**Crystals that contain oxygen and their minimum direct gaps**

We calculated minimum direct gaps for 16 crystals that contain oxygen with HSE06+D3(BJ), using VASP, and put the results in the table below. Before any of this, the crystal structures were relaxed using PBEsol. The mean atomic mass is fixed by the formula alone and isn't an output of the calculations.

| crystal | structure | mean atomic mass (u) | minimum direct gap (eV) |
|---|---|---|---|
| Mg3ZnO4 | R-3m | 25.29 | 5.18 |
| LaAgTeO | P3m1 | 97.59 | 0.38 |
| GaInCu2O4 | P-3m1 | 46.95 | 3.01 |
| Si2As3PO14 | P1 | 26.79 | 4.67 |
| GeO2 | rutile | 34.88 | 3.54 |
| GeO2 | P6_222 | 34.88 | 5.22 |
| Si3GeO8 | P3 | 23.74 | 6.67 |
| CdO | wurtzite | 64.20 | 1.12 |
| SnO2 | P3_121 | 50.24 | 3.42 |
| MgZnO2 | P3m1 | 30.42 | 3.50 |
| SiO2 | P6_222 | 20.03 | 7.63 |
| GaInO3 | R-3 | 46.51 | 3.61 |
| Bi2SO2 | I4/mmm | 96.40 | 2.33 |
| Na7AgO4 | R-3m | 27.73 | 2.24 |
| Cu5Ag3O4 | Cm | 58.78 | 1.44 |
| Si2Bi3PO14 | P1 | 46.90 | 1.71 |

SiO2 has the largest minimum direct gap here, 7.63 eV. At the other end is LaAgTeO, with 0.38 eV. Mean atomic mass and minimum direct gap mostly pull in opposite directions in this table. One exception is GaInO3 against Na7AgO4: GaInO3 has the higher mean atomic mass (46.51 u versus 27.73 u), but its minimum direct gap is larger, 3.61 eV versus 2.24 eV. Of the crystals listed, 3 contain silver. Their minimum direct gap averages 1.35 eV, against 3.97 eV for the remaining ones.